The heat capacity at 300 K, volume per atom and Poisson's ratio of crystals of space group C2/m

For 9 crystals of space group C2/m, the heat capacity at 300 K, volume per atom and Poisson's ratio were calculated with PET-OMAD-S using UPET 0.3.1 and are given below.

```
crystal     isobaric heat capacity at 300 K (J/(K·mol of atoms))  volume per atom (Å³)  Poisson's ratio
BaSrMg4Sb4                                                 24.26                  30.6            0.234
BaMg2BiAs                                                  24.33                  29.8            0.220
BaMg2SbAs                                                  24.17                  29.0            0.227
YTlTeS                                                     24.55                  28.5            0.259
NbSb2                                                      24.00                  22.2            0.232
Na3Lu2YS6                                                  23.53                  21.5            0.260
NbAs2                                                      23.53                  17.8            0.249
CaMg2C3N6                                                  16.87                  11.9            0.354
Ga2InCu3O6                                                 19.87                  11.8            0.342
```

YTlTeS has the highest heat capacity at 300 K in the table at 24.55 J/(K·mol of atoms), while CaMg2C3N6 has the lowest at 16.87 J/(K·mol of atoms). Crystals with a larger volume per atom tend to have a higher heat capacity at 300 K as well. The trend does not hold for BaSrMg4Sb4 and YTlTeS. Although the volume per atom of BaSrMg4Sb4 is larger (30.6 Å³ versus 28.5 Å³), its heat capacity at 300 K, 24.26 J/(K·mol of atoms), is lower than that of YTlTeS, 24.55 J/(K·mol of atoms).